Results for films with (001) faces that contain oxygen: electron affinity and band gap

This table gives the electron affinity and band gap of 10 films with (001) faces that contain oxygen. All values were calculated with PBEsol using VASP.

| crystal | crystal structure | film | electron affinity (eV) | band gap (eV) |
|---|---|---|---|---|
| LiAlO2(001) | P4_12_12 | 9.4 Å | 2.534 | 3.81 |
| MgSiO3(001) | C2/c | 7.4 Å | 2.873 | 3.06 |
| LaNbO4(001) | I4_1/a | 11.5 Å | 3.022 | 3.88 |
| Si2Te3O10(001) | – | 9 Å, Si at the surface | 3.140 | 3.30 |
| HfTiO4(001) | C2/m | 7.2 Å | 4.126 | 3.06 |
| Al2Ge2O7(001) | C2/c | 13.7 Å | 4.520 | 3.38 |
| BiAsO4(001) | I4_1/a | 8.7 Å | 4.620 | 2.66 |
| ZnSiO3(001) | C2/m | 11.0 Å | 4.784 | 2.87 |
| Bi2O3(001) | Pccn | 5.6 Å | 4.955 | 1.56 |
| MgTaNbO6(001) | P-42_1m | 9.2 Å | 5.833 | 1.80 |

MgTaNbO6(001) has the largest electron affinity in the table, at 5.833 eV, while the smallest electron affinity, 2.534 eV, belongs to LiAlO2(001). There is a general tendency for the band gap to be smaller when the electron affinity is larger. The tendency does not hold for Al2Ge2O7(001) and MgSiO3(001). The electron affinity of Al2Ge2O7(001) is larger (4.520 eV, against 2.873 eV for MgSiO3(001)). Its band gap is larger (3.38 eV, against 3.06 eV).